**Calculated distance to the site's neighbours, maximum gap near the Fermi level and change in volume per atom of point defects in crystals that contain zinc**

For 6 point defects in crystals that contain zinc, the distance to the site's neighbours, maximum gap near the Fermi level and change in volume per atom were calculated with revPBE+D3(BJ), using SIESTA 5.4.2. The results are collected in the following table.

| crystal | crystal structure | defect | mean distance to neighbours (Å) | max. gap near the Fermi level (eV) | change in volume (%) |
|---|---|---|---|---|---|
| ZnCdSe2 | P3m1 | As-doped, cell of 36 atoms | 2.443 | 1.08 | -0.411 |
| ZnCdTe2 | R3m | 14.3% Al | 2.644 | 1.07 | -0.299 |
| ZnCdO2 | P3m1 | 25% Mg | 2.028 | 0.38 | 0.029 |
| MgZn3O4 | P-4m2 | F-doped, cell of 32 atoms | 2.162 | 1.34 | 1.655 |
| ZnSb2O4 | P4_2/mbc | Cd-doped, cell of 28 atoms | 2.278 | 2.47 | 3.595 |
| Mg7ZnO8 | P2/m | 12.5% Cl | 2.569 | 1.83 | 15.154 |

Among the crystals of the table, ZnCdTe2 with 14.3% Al had the largest distance to the site's neighbours, at 2.644 Å, and ZnCdO2 with 25% Mg the smallest, at 2.028 Å. In this table, knowing the maximum gap near the Fermi level of a crystal said little about its distance to the site's neighbours.